Linear thermal expansion coefficient at 300 K, heat capacity at 300 K, transverse speed of sound and mean nearest-neighbour distance of crystals of three elements

For 12 crystals of three elements, the linear thermal expansion coefficient at 300 K, heat capacity at 300 K, transverse speed of sound and mean nearest-neighbour distance were obtained from PET-OMAD-S calculations in UPET 0.3.1 and are collected in the following table.

<table>
<tr><th>crystal</th><th>structure</th><th>linear thermal expansion at 300 K (×10⁻⁶/K)</th><th>isobaric heat capacity at 300 K (J/(K·mol of atoms))</th><th>transverse speed of sound (km/s)</th><th>mean nearest-neighbour distance (Å)</th></tr>
<tr><td>Y2MgB6</td><td>R-3m</td><td>7.51</td><td>17.6</td><td>5.437</td><td>2.091</td></tr>
<tr><td>YScN2</td><td>R3m</td><td>3.24</td><td>19.6</td><td>2.956</td><td>2.127</td></tr>
<tr><td>ZrTiN2</td><td>R-3m</td><td>7.69</td><td>19.6</td><td>4.535</td><td>2.167</td></tr>
<tr><td>Ca3CdF8</td><td>Pm-3m</td><td>19.22</td><td>22.9</td><td>3.069</td><td>2.344</td></tr>
<tr><td>Al3As2P</td><td>I-4m2</td><td>3.71</td><td>21.7</td><td>3.369</td><td>2.419</td></tr>
<tr><td>Sc3SnC</td><td>Pm-3m</td><td>7.90</td><td>21.7</td><td>4.111</td><td>2.425</td></tr>
<tr><td>Al4RuOs3</td><td>Im-3m</td><td>7.53</td><td>22.5</td><td>2.989</td><td>2.588</td></tr>
<tr><td>BaRu2As2</td><td>I4/mmm</td><td>10.86</td><td>23.7</td><td>2.232</td><td>2.619</td></tr>
<tr><td>Sc4Cu3Ru</td><td>Im-3m</td><td>12.44</td><td>24.1</td><td>2.744</td><td>2.767</td></tr>
<tr><td>Na7LiSe4</td><td>P-43m</td><td>31.45</td><td>24.9</td><td>2.279</td><td>2.870</td></tr>
<tr><td>Y3Ag2Ir</td><td>P-3m1</td><td>12.14</td><td>24.8</td><td>2.001</td><td>2.992</td></tr>
<tr><td>K7NaSe4</td><td>P-43m</td><td>33.80</td><td>25.6</td><td>1.785</td><td>3.227</td></tr>
</table>

The smallest mean nearest-neighbour distance is obtained for Y2MgB6, with 2.091 Å, and the largest for K7NaSe4, with 3.227 Å. Crystals with a larger mean nearest-neighbour distance tend to have a higher heat capacity at 300 K as well. Contrary to this tendency, Sc3SnC has a larger mean nearest-neighbour distance than Ca3CdF8 (2.425 Å against 2.344 Å), while its heat capacity at 300 K is lower (21.7 J/(K·mol of atoms) against 22.9 J/(K·mol of atoms)).